# Computed band gap and effective hole mass: crystals of four elements

The band gap and effective hole mass shown here for 19 crystals of four elements are calculated values. PySCF 2.15.1 was used, with PBEsol as the method. The crystal structures had been relaxed with PBE before these calculations. Mean atomic masses are taken from the formulas and are not results of the calculations.

| crystal | band gap (eV) | mean atomic mass (u) | hole mass (mₑ) |
|---|---|---|---|
| HfSi2SnO8 (I-4m2) | 2.415 | 40.11 | 2.23 |
| ZrHfGe2O8 (Cmm2) | 2.150 | 45.25 | 1.92 |
| ZrHfSn2O8 (Cmm2) | 2.315 | 52.93 | 1.77 |
| Cs2KScH6 (Fm-3m) | 2.565 | 35.59 | 1.03 |
| Sc2Al3In3N8 (Cmm2) | 1.502 | 39.21 | 0.78 |
| HfTiPb2O6 (R3m) | 2.552 | 73.68 | 0.63 |
| ScGaInN3 (P3m1) | 1.389 | 45.25 | 0.63 |
| La2Te2BrCl (Pmc2_1) | 0.599 | 108.06 | 0.56 |
| La2Te2BrCl (P2_1/c) | 0.632 | 108.06 | 0.55 |
| HfTiPb2O6 (P4mm) | 2.382 | 73.68 | 0.53 |
| Al4SbAsP2 (Pmm2) | 0.452 | 45.82 | 0.35 |
| Al4SbAs2P (Pm) | 0.641 | 51.31 | 0.35 |
| Ba2NbBiO6 (Fm-3m) | 2.178 | 67.25 | 0.34 |
| Ca2CdHgS4 (P3m1) | 0.780 | 65.17 | 0.33 |
| Ge3SnTe2S2 (Pm) | 0.548 | 81.99 | 0.32 |
| Zn2CdHgS4 (P3m1) | 0.525 | 71.50 | 0.26 |
| Al4SbAsP2 (Amm2) | 0.415 | 45.82 | 0.25 |
| CdPb5Se2S4 (C2/m) | 0.738 | 119.55 | 0.24 |
| GeSn2Te2Se (P3m1) | 0.368 | 107.37 | 0.17 |

In general, the effective hole mass is larger where the band gap is larger. This does not hold for every pair. CdPb5Se2S4 has a larger band gap than Al4SbAsP2 (Pmm2) (0.738 eV against 0.452 eV), but a smaller effective hole mass (0.24 mₑ against 0.35 mₑ).

Another exception is given by Ba2NbBiO6 and La2Te2BrCl (Pmc2_1). The larger band gap is found for Ba2NbBiO6 (2.178 eV against 0.599 eV), but its effective hole mass of 0.34 mₑ is smaller than the 0.56 mₑ of La2Te2BrCl (Pmc2_1). For ZrHfGe2O8 and Ba2NbBiO6, almost equal values of band gap are found, 2.150 eV and 2.178 eV, while the effective hole mass differs clearly: 1.92 mₑ against 0.34 mₑ.